Table of outward shift of the neighbours and maximum gap near the Fermi level for point defects in crystals that contain zinc

In CP2K 2026.2, we ran LDA calculations on 12 point defects in crystals that contain zinc. The table holds the resulting outward shift of the neighbours and maximum gap near the Fermi level.

| crystal | crystal structure | defect | mean outward shift of neighbours (Å) | max. gap near the Fermi level (eV) |
|---|---|---|---|---|
| MgZnF4 | Cmmm | Mg-on-Zn antisite, cell of 24 atoms | −0.02 | 4.9 |
| ZnAl2S4 | spinel | Al vacancy, cell of 27 atoms | 0.04 | 1.9 |
| ZnS | R3m | S vacancy (site 3 of 5), cell of 39 atoms | −0.24 | 1.7 |
| MgZn2S3 | P3m1 | S vacancy (next to 4 Zn), cell of 23 atoms | −0.21 | 1.5 |
| ZnCd3S4 | Cm | S vacancy (site 1 of 4), cell of 31 atoms | −0.06 | 1.2 |
| ZnGeP2 | I-42d | Zn vacancy, cell of 31 atoms | −0.21 | 1.0 |
| ZnCdSeS | R3m | Zn-on-Cd antisite, cell of 28 atoms | −0.16 | 1.0 |
| MgZnCd3Te5 | R3m | Te vacancy (next to 3 Cd and 1 Mg), cell of 29 atoms | −0.38 | 1.0 |
| Mg5ZnCdSe7 | Imm2 | Mg vacancy (site 3 of 5), cell of 27 atoms | 0.05 | 0.7 |
| Cu2ZnSnS4 | I-4 | Cu vacancy (site 2 of 2), cell of 31 atoms | −0.09 | 0.4 |
| Zn5Cd5Te8S2 | Cm | Cd vacancy (site 4 of 5), cell of 39 atoms | −0.28 | 0.3 |
| Zn2HgTe2Se | Cm | Hg-on-Se antisite, +4.5% biaxial strain in the (10-10) plane, cell of 24 atoms | 0.12 | 0.2 |

- For these crystals, knowing the outward shift of the neighbours tells you little about the maximum gap near the Fermi level.
- Of all crystals in the table, the Hg-on-Se antisite in Zn2HgTe2Se has the largest outward shift of the neighbours (0.12 Å), and the Te vacancy in MgZnCd3Te5 has the smallest outward shift of the neighbours (−0.38 Å).
- Averaged over the 3 crystals that contain selenium, the outward shift of the neighbours comes to 0.00 Å. The other crystals average −0.16 Å.